The following table gives calculated values of the Fermi velocity, mean nearest-neighbour distance and maximum zone-centre phonon frequency without LO shift for 8 crystals that contain copper. All calculations were carried out with r2SCAN in the unnamed plane-wave code.

```json
[
  {"crystal": "Hf2AlCu (P4/mmm)", "mean Fermi velocity (×10⁵ m/s)": 3.9, "mean nearest-neighbour distance (Å)": 2.836, "max. phonon at Γ, no LO shift (cm⁻¹)": 293.52},
  {"crystal": "TaCuW2 (P4mm)", "mean Fermi velocity (×10⁵ m/s)": 3.8, "mean nearest-neighbour distance (Å)": 2.695, "max. phonon at Γ, no LO shift (cm⁻¹)": 208.83},
  {"crystal": "InCuSe2 (R-3m)", "mean Fermi velocity (×10⁵ m/s)": 4.3, "mean nearest-neighbour distance (Å)": 2.691, "max. phonon at Γ, no LO shift (cm⁻¹)": 171.12},
  {"crystal": "NiCuPdSn (Pmmm)", "mean Fermi velocity (×10⁵ m/s)": 6.2, "mean nearest-neighbour distance (Å)": 2.666, "max. phonon at Γ, no LO shift (cm⁻¹)": 226.28},
  {"crystal": "TiCu3 (Cu3Au type)", "mean Fermi velocity (×10⁵ m/s)": 2.7, "mean nearest-neighbour distance (Å)": 2.645, "max. phonon at Γ, no LO shift (cm⁻¹)": 242.63},
  {"crystal": "TaAlCu2 (P4mm)", "mean Fermi velocity (×10⁵ m/s)": 6.0, "mean nearest-neighbour distance (Å)": 2.557, "max. phonon at Γ, no LO shift (cm⁻¹)": 321.77},
  {"crystal": "LiCu2 (CdI2 type)", "mean Fermi velocity (×10⁵ m/s)": 9.9, "mean nearest-neighbour distance (Å)": 2.535, "max. phonon at Γ, no LO shift (cm⁻¹)": 396.10},
  {"crystal": "AlNiCu2 (F-43m)", "mean Fermi velocity (×10⁵ m/s)": 8.4, "mean nearest-neighbour distance (Å)": 2.474, "max. phonon at Γ, no LO shift (cm⁻¹)": 318.63}
]
```

The Fermi velocity and the mean nearest-neighbour distance largely ran against each other: a higher Fermi velocity usually came with a smaller mean nearest-neighbour distance. This did not hold for Hf2AlCu and TiCu3. The Fermi velocity of Hf2AlCu was higher (3.9 ×10⁵ m/s against 2.7 ×10⁵ m/s), while its mean nearest-neighbour distance was larger (2.836 Å against 2.645 Å). The mean nearest-neighbour distance ranged from 2.474 Å for AlNiCu2 to 2.836 Å for Hf2AlCu.